### Density and mean nearest-neighbour distance for crystals that contain silicon

The table lists density and mean nearest-neighbour distance for 11 crystals that contain silicon, calculated with PET-OMat-S in UPET. Mean atomic mass: from the formula, not from the calculations.

```
crystal      structure  density (g/cm³)  mean nearest-neighbour distance (Å)  mean atomic mass (u)
ZrHf2IrSi4          Pm            9.521                                2.553                 94.10
Hf3SiO4           Imm2           10.226                                2.223                 78.44
TiNiPt2Si4          Pm            8.598                                2.431                 76.13
HfMnSi2         Pmn2_1            8.373                                2.467                 72.40
VW3Si8            C2/m            8.479                                2.591                 68.93
SnGeSiC             Pm            5.089                                2.117                 57.86
SiGe2         P6_3/mmc            5.343                                2.748                 57.78
Al2Fe6Si3Sn       P3m1            5.785                                2.415                 49.33
MnCrSi2         Pmn2_1            5.701                                2.323                 40.78
Y2Si2O7           C2/m            3.920                                1.756                 31.45
Si3GeO8           Immm            4.661                                1.787                 23.74
```

Of the crystals listed, Hf3SiO4 has the highest density and Y2Si2O7 the lowest. In most cases, the higher the mean atomic mass, the higher the density. Compare SnGeSiC and Al2Fe6Si3Sn: mean atomic mass 57.86 u against 49.33 u, density 5.089 g/cm³ against 5.785 g/cm³. Here the higher mean atomic mass comes with a density that is lower. Larger volume per atom makes SnGeSiC less dense than Al2Fe6Si3Sn: 18.881 Å³ against 14.160 Å³. This outweighs the heavier atoms of SnGeSiC, since density is mean atomic mass over volume per atom. The 3 crystals that contain hafnium have a mean density of 9.373 g/cm³, the others one of 5.947 g/cm³.